This table covers 8 crystals that contain titanium. Its columns show the minimum direct gap and mean nearest-neighbour distance. Each value is the result of a calculation with BLYP, done in VASP 6.6.1.

| crystal | structure | minimum direct gap (eV) | mean nearest-neighbour distance (Å) |
|---|---|---|---|
| Sr2TiSnO6 | P4/mmm | 2.8 | 2.1751 |
| Ba2TiSnO6 | P4/mmm | 2.3 | 2.2216 |
| TiSnPb2O6 | P4/mmm | 2.1 | 2.1893 |
| Ba2TiSnO6 | Pmm2 | 1.8 | 2.1741 |
| BaTiO3 | cubic perovskite | 1.8 | 2.2083 |
| PbTiO3 | cubic perovskite | 1.7 | 2.1684 |
| Ti3SnO8 | Immm | 1.6 | 1.9912 |
| TiSiC2 | R3m | 1.4 | 1.9570 |

The mean nearest-neighbour distance ranges from 1.9570 Å for TiSiC2 up to 2.2216 Å for Ba2TiSnO6 (P4/mmm). Crystals with a larger mean nearest-neighbour distance mostly have a larger minimum direct gap as well. The rule is not strict, though. BaTiO3 and Sr2TiSnO6 go against the trend. The mean nearest-neighbour distance is 2.2083 Å for BaTiO3 and 2.1751 Å for Sr2TiSnO6. But the minimum direct gap is 1.8 eV for BaTiO3 and 2.8 eV for Sr2TiSnO6, so it is smaller for BaTiO3. Similar mean nearest-neighbour distance does not mean similar minimum direct gap. Sr2TiSnO6 and PbTiO3 show this, with a mean nearest-neighbour distance of 2.1751 Å and 2.1684 Å but a minimum direct gap of 2.8 eV and 1.7 eV.